For 15 gallium-doped crystals, the table gives the substitution energy, density of states near the Fermi level and distance to the site's neighbours as calculated in the unnamed plane-wave code at the PBEsol level.

| crystal | crystal structure | defect | substitution energy (eV) | DOS within 0.4 eV of the Fermi level (states/eV per atom) | mean distance to neighbours (Å) |
|---|---|---|---|---|---|
| Ge7Sn | R3m | Ga-doped, cell of 32 atoms | -0.054 | 0.103 | 2.4461 |
| Si2Ge2SnC | Cm | Ga-doped, cell of 36 atoms | -0.490 | 0.171 | 2.3361 |
| PtGe | Pnma | Ga-doped, cell of 32 atoms | -0.574 | 0.262 | 2.5934 |
| MnB2 | P6/mmm | Ga-doped, cell of 24 atoms | 3.361 | 0.289 | 1.9626 |
| In2Pt | antifluorite | Ga-doped, cell of 24 atoms | 0.068 | 0.415 | 2.6661 |
| TiSi | Pnma | Ga-doped, cell of 32 atoms | 0.677 | 0.415 | 2.5953 |
| FeHO2 | Pmn2_1 | Ga-doped, cell of 32 atoms | -1.139 | 0.455 | 1.9679 |
| MgCu3Se2S2 | P3m1 | Ga-doped, cell of 32 atoms | 0.349 | 0.550 | 2.2920 |
| LaRhSi | P2_13 | Ga-doped, cell of 24 atoms | 0.951 | 0.550 | 2.4134 |
| Ni3S4 | Fd-3m | Ga-doped, cell of 28 atoms | 0.000 | 0.560 | 2.3748 |
| Al3CoNi2 | P-3m1 | Ga-doped, cell of 36 atoms | 0.501 | 0.584 | 2.4733 |
| AlPt3 | Cu3Au type | Ga-doped, cell of 32 atoms | 0.986 | 0.587 | 2.7534 |
| NiCu2SnSe4 | I-4 | Ga-doped, cell of 32 atoms | -0.452 | 0.610 | 2.4437 |
| TiTaAl2 | P4/mmm | Ga-doped, cell of 32 atoms | -0.070 | 0.610 | 2.8233 |
| Ti10Si3Ge3 | P-62m | Ga-doped, cell of 32 atoms | 0.897 | 0.712 | 2.7415 |

Ga-doped MnB2 has the highest substitution energy in the table, 3.361 eV, and Ga-doped FeHO2 has the lowest substitution energy, -1.139 eV. In this table the substitution energy and the density of states near the Fermi level show no clear relation.